### How crystals that contain antimony compare in volume per atom and maximum zone-centre phonon frequency without LO shift

Using PET-MAD-S 1.6 as implemented in UPET, we computed the volume per atom and maximum zone-centre phonon frequency without LO shift of 15 crystals that contain antimony, and the table shows them side by side. Unlike the other columns, the mean atomic mass comes straight from the formula rather than from the calculations.

```
crystal      structure  volume per atom (Å³)  max. phonon at Γ, no LO shift (cm⁻¹)  mean atomic mass (u)
InAuSb2            R3m                 31.75                                 165.9                138.83
GaIn2BiSb2          Cm                 33.93                                 201.9                125.31
Sn3Sb4          P6_3/m                 39.38                                 179.3                120.45
Nb6BiSb           Pm-3                 18.87                                 223.8                111.02
GeBiSbSe4        I-4m2                 27.20                                 144.1                102.75
LiAg4Sb2          R-3m                 20.36                                 248.4                 97.42
InSbAsP           Pmm2                 24.13                                 254.9                 85.62
Cu2AgSbSe4       I-42m                 24.18                                 208.2                 84.08
AlGa4Sb3As2        R3m                 26.58                                 361.2                 82.10
Al2GaSb3          Imm2                 29.35                                 310.6                 81.49
Zn4SbAs           P4mm                 18.83                                 166.2                 76.37
Ga2SbP            P3m1                 24.45                                 341.9                 73.05
Ga2Sb3AsP4         R3m                 28.62                                 409.7                 70.35
GaSnSbS4         I-4m2                 22.23                                 240.8                 62.63
Al5Sb2AsN2          C2                 18.45                                 618.3                 48.14
```

As a rule, though not without exceptions, the maximum zone-centre phonon frequency without LO shift is lower where the mean atomic mass is higher. The rule does not hold for every pair. LiAg4Sb2 has a higher mean atomic mass than Zn4SbAs (97.42 u against 76.37 u), yet a higher maximum zone-centre phonon frequency without LO shift (248.4 cm⁻¹ against 166.2 cm⁻¹). No other crystal in the table reaches the maximum zone-centre phonon frequency without LO shift of Al5Sb2AsN2, 618.3 cm⁻¹, and none falls below that of GeBiSbSe4, 144.1 cm⁻¹. Among the 3 crystals that contain aluminium, the mean maximum zone-centre phonon frequency without LO shift is 430.0 cm⁻¹, compared with 232.1 cm⁻¹ among the others.